## Data on films that contain silicon: mean nearest-neighbour distance and surface energy

This table collects the calculated mean nearest-neighbour distance and surface energy of 12 films that contain silicon. All values come from MACE-MPA-0 calculations carried out in MACE 0.3.16.

\begin{tabular}{lrrrr}
\hline
crystal & crystal structure & film & mean nearest-neighbour distance (Å) & surface energy (J/m²) \\
\hline
ZrHfCo4Si4(010) & C2/m & 7.5 Å & 2.3323 & 2.4 \\
HfTiSi2(010) & Pmc2\_1 & 10.2 Å & 2.5032 & 2.2 \\
ZrPtSi(010) & Pnma & 5.9 Å & 2.5468 & 2.1 \\
TiNbSi4(001) & C2/m & 7.2 Å & 2.4623 & 1.9 \\
SiO2(100) & P4\_12\_12 & 10.2 Å & 1.5872 & 1.8 \\
VCoNiSi3(11-20) & R3m & 3.8 Å & 2.2645 & 1.6 \\
VPtSi(10-10) & P6\_3/mmc & 3.6 Å & 2.4821 & 1.6 \\
CeCu2Si2(100) & I4/mmm & 4.0 Å & 2.4903 & 1.4 \\
TaWSi2Ge2(010) & Amm2 & 4.6 Å & 2.5794 & 1.4 \\
CaLi2SiO4(100) & I-42m & 7.5 Å & 1.8117 & 1.1 \\
CdSiN2(11-20) & R3m & 4.8 Å & 1.8190 & 0.7 \\
SrZn2Si2(010) & Imm2 & 4.4 Å & 2.6478 & 0.6 \\
\hline
\end{tabular}

There is no evident connection here between surface energy and mean nearest-neighbour distance. At 2.6478 Å, the mean nearest-neighbour distance of SrZn2Si2(010) is the largest in the table. The mean nearest-neighbour distance of SiO2(100), at 1.5872 Å, is the smallest.